## Surface energy, net spin moment per atom, work function and density of states near the Fermi level in films with (11-20) faces

Listed below are 7 films with (11-20) faces with their surface energy, net spin moment per atom, work function and density of states near the Fermi level, as computed with PBEsol in SIESTA.

```
crystal         crystal structure   film  surface energy (J/m²)  net moment per atom (μB)  work function (eV)  DOS within 0.2 eV of the Fermi level (states/eV per atom)
NbMnAs2(11-20)              P-3m1  3.4 Å                   1.16                       0.9                4.98                                                      0.500
FeNiCu(11-20)                P3m1  6.2 Å                   2.81                       1.1                4.06                                                      0.862
Fe2Si(11-20)                P-3m1  7.8 Å                   2.60                       1.0                4.83                                                      0.948
CoCu2Ru(11-20)               P3m1  7.7 Å                   2.73                       0.5                4.34                                                      0.979
CoPd(11-20)               WC type  8.0 Å                   2.30                       1.1                4.46                                                      1.169
FeCoNi(11-20)                P3m1  6.1 Å                   3.10                       1.7                3.97                                                      1.204
CoRh(11-20)                  R-3m  7.8 Å                   2.87                       1.1                4.16                                                      1.499
```

Of the crystals listed, FeCoNi(11-20) has the largest net spin moment per atom (1.7 μB) and CoCu2Ru(11-20) the smallest (0.5 μB). A larger net spin moment per atom tends to accompany a smaller work function, though not in every case. Although Fe2Si(11-20) has a larger net spin moment per atom than CoCu2Ru(11-20) (1.0 μB and 0.5 μB), its work function of 4.83 eV is larger than the 4.34 eV of CoCu2Ru(11-20). Averaged over the 3 crystals that contain iron, the net spin moment per atom is 1.3 μB. Over the other crystals it is 0.9 μB.